The density of states near the Fermi level and Fermi velocity of crystals of space group P4mm, as calculated

Below, the density of states near the Fermi level and Fermi velocity are listed for 7 crystals of space group P4mm. These values were obtained from calculations with LDA in GPAW. Before these calculations, the structures were relaxed with r2SCAN+rVV10.

```
crystal  DOS within 0.2 eV of the Fermi level (states/eV per atom)  mean Fermi velocity (×10⁵ m/s)
ZnGeSe2                                                        0.2                           5.588
CdGeSe2                                                        0.3                           4.365
CuSnO2                                                         0.5                           3.146
CdPbSe2                                                        0.2                           5.941
GaCuO2                                                         0.3                           5.695
CdSnSe2                                                        0.2                           4.758
GaAuO2                                                         0.4                           6.631
```

When the crystals are compared by density of states near the Fermi level and by Fermi velocity, no clear connection between the two is found.